Calculations with WC in GPAW 26.7.0 gave the minimum direct gaps shown below for 12 crystals of space group Cmcm. Structural relaxation was done separately, with PBEsol, prior to these calculations. The mean atomic mass is not a calculated result. It follows from the chemical formula.

```json
[
  {"crystal": "NaMgF3", "mean atomic mass (u)": 20.9, "minimum direct gap (eV)": 6.8},
  {"crystal": "MgHf2O5", "mean atomic mass (u)": 57.7, "minimum direct gap (eV)": 4.9},
  {"crystal": "Li4GeO4", "mean atomic mass (u)": 18.3, "minimum direct gap (eV)": 4.2},
  {"crystal": "SrHfO3", "mean atomic mass (u)": 62.8, "minimum direct gap (eV)": 4.0},
  {"crystal": "SrZrO3", "mean atomic mass (u)": 45.4, "minimum direct gap (eV)": 3.6},
  {"crystal": "Y3TaO7", "mean atomic mass (u)": 50.9, "minimum direct gap (eV)": 3.5},
  {"crystal": "NaTaO3", "mean atomic mass (u)": 50.4, "minimum direct gap (eV)": 2.4},
  {"crystal": "TlPbI3", "mean atomic mass (u)": 158.5, "minimum direct gap (eV)": 1.9},
  {"crystal": "NaNbO3", "mean atomic mass (u)": 32.8, "minimum direct gap (eV)": 1.8},
  {"crystal": "InPbI3", "mean atomic mass (u)": 140.5, "minimum direct gap (eV)": 1.6},
  {"crystal": "Ga2O3", "mean atomic mass (u)": 37.5, "minimum direct gap (eV)": 1.4},
  {"crystal": "NaSbO3", "mean atomic mass (u)": 38.5, "minimum direct gap (eV)": 1.0}
]
```

The extremes of minimum direct gap are 6.8 eV for NaMgF3 and 1.0 eV for NaSbO3. The minimum direct gap does not follow the mean atomic mass in any clear way here.